**Computed band gap and electron affinity for films that contain tellurium**

For 14 films that contain tellurium, the band gap and electron affinity were calculated with HSE06@PBE using GPAW, and the results are given in the table. The geometries used here had been obtained beforehand by relaxation with PBE.

| crystal | crystal structure | film | band gap (eV) | electron affinity (eV) |
|---|---|---|---|---|
| KNaTe(001) | Pnma | 14.1 Å | 2.494 | 1.57 |
| MgZnTe2(11-20) | P3m1 | 6.7 Å | 3.075 | 3.05 |
| MgTe(10-10) | – | 12 Å, Te at the surface | 3.187 | 3.12 |
| TlAgTe(010) | Pnma | 9.9 Å | 1.808 | 3.38 |
| Zn3Te2S(010) | Cm | 6.3 Å | 2.386 | 3.41 |
| SnPbTe2(110) | P4/mmm | 19.4 Å | 0.977 | 3.42 |
| ZnCd2Te3(11-20) | P3m1 | 6.8 Å | 2.200 | 3.55 |
| LiInTe2(110) | I-42d | 4.6 Å | 2.367 | 3.64 |
| AgInTe2(110) | I-42d | 4.6 Å | 2.213 | 3.69 |
| CdTe(110) | – | 9 Å, Te at the surface | 2.013 | 3.71 |
| Zn3Te2Se(10-10) | – | 11 Å, Se at the surface | 2.196 | 3.79 |
| Ge2TeS(010) | Cm | 8.1 Å | 1.463 | 3.80 |
| HgTe(10-10) | P3_221 | 5.5 Å | 0.863 | 3.89 |
| Ga2Te3(010) | Cc | 6.4 Å | 1.201 | 4.21 |

Crystals with a larger band gap tend to have a smaller electron affinity. Counter to the trend, Zn3Te2Se(10-10) shows an electron affinity of 3.79 eV, which is larger than the 3.42 eV found for SnPbTe2(110), even though Zn3Te2Se(10-10) has the larger band gap (2.196 eV against 0.977 eV). Values of the band gap range from 0.863 eV for HgTe(10-10) to 3.187 eV for MgTe(10-10).